# Maximum shift of a host atom, outward shift of the neighbours and defect formation energy for nitrogen vacancies

The calculations covered 10 nitrogen vacancies. They were done in Quantum ESPRESSO with LDA. The table records the maximum shift of a host atom, outward shift of the neighbours and defect formation energy for each.

```json
[
  {"crystal": "TiN", "crystal structure": "rock salt", "defect": "N vacancy, cell of 53 atoms", "max. shift of a host atom (Å)": 0.09, "mean outward shift of neighbours (Å)": 0.09, "defect formation energy (eV)": -1.000},
  {"crystal": "CrN", "crystal structure": "rock salt", "defect": "N vacancy, cell of 31 atoms", "max. shift of a host atom (Å)": 0.08, "mean outward shift of neighbours (Å)": -0.07, "defect formation energy (eV)": -0.207},
  {"crystal": "MoN", "crystal structure": "P6_3/mmc", "defect": "N vacancy, cell of 31 atoms", "max. shift of a host atom (Å)": 0.06, "mean outward shift of neighbours (Å)": 0.00, "defect formation energy (eV)": 2.202},
  {"crystal": "Ga4P3N", "crystal structure": "Amm2", "defect": "N vacancy, cell of 31 atoms", "max. shift of a host atom (Å)": 0.37, "mean outward shift of neighbours (Å)": 0.17, "defect formation energy (eV)": 2.280},
  {"crystal": "Ge3N4", "crystal structure": "P31c", "defect": "N vacancy (site 1 of 4), cell of 27 atoms", "max. shift of a host atom (Å)": 0.23, "mean outward shift of neighbours (Å)": -0.10, "defect formation energy (eV)": 3.134},
  {"crystal": "ZrTiN2", "crystal structure": "P4/mmm", "defect": "N vacancy (next to 2 Ti and 4 Zr), cell of 31 atoms", "max. shift of a host atom (Å)": 0.12, "mean outward shift of neighbours (Å)": 0.05, "defect formation energy (eV)": 3.837},
  {"crystal": "ScAlN2", "crystal structure": "P-6m2", "defect": "N vacancy (next to 2 Al and 3 Sc), cell of 47 atoms", "max. shift of a host atom (Å)": 0.17, "mean outward shift of neighbours (Å)": -0.02, "defect formation energy (eV)": 4.137},
  {"crystal": "GaN", "crystal structure": "zinc blende", "defect": "N vacancy, cell of 31 atoms", "max. shift of a host atom (Å)": 0.06, "mean outward shift of neighbours (Å)": -0.06, "defect formation energy (eV)": 4.420},
  {"crystal": "AlBN2", "crystal structure": "P-4m2", "defect": "N vacancy, −1.2% biaxial strain in the (001) plane, cell of 63 atoms", "max. shift of a host atom (Å)": 0.26, "mean outward shift of neighbours (Å)": 0.02, "defect formation energy (eV)": 4.724},
  {"crystal": "Si2GeN4", "crystal structure": "R3m", "defect": "N vacancy (site 3 of 4), cell of 27 atoms", "max. shift of a host atom (Å)": 0.05, "mean outward shift of neighbours (Å)": 0.04, "defect formation energy (eV)": 5.737}
]
```

The maximum shift of a host atom was largest for the N vacancy in Ga4P3N (0.37 Å) and smallest for the N vacancy in Si2GeN4 (0.05 Å). Maximum shift of a host atom and outward shift of the neighbours showed no clear relation in this table. The defects were neutral. Their energies were taken for atoms exchanged with the pure elements.